Crystals of space group P3m1 with their computed density and Poisson's ratio

The table below lists the density and Poisson's ratio of 10 crystals of space group P3m1. All values were calculated with PBE+D3(BJ) in VASP.

```
crystal	density (g/cm³)	Poisson's ratio
In4TeSeS2	5.21	0.269
Al4TeSeS2	3.24	0.241
SnSeS	5.29	0.247
RhAsI	7.69	0.335
Hf4SeS7	6.43	0.211
Ga4TeSeS2	4.72	0.234
Ti2Te3Se	6.22	0.346
W2Mo2SeS7	6.77	0.202
Zn2PBr	4.28	0.327
Ga3InTe4	5.57	0.244
```

If you sort the entries by density, the Poisson's ratio does not follow any clear pattern. If you separate out the 6 crystals that contain sulfur, their mean Poisson's ratio comes to 0.234. The remaining crystals have a mean of 0.313.

A word of caution: whether all of these crystals can be made is not something these calculations show. Some of them have never left the paper.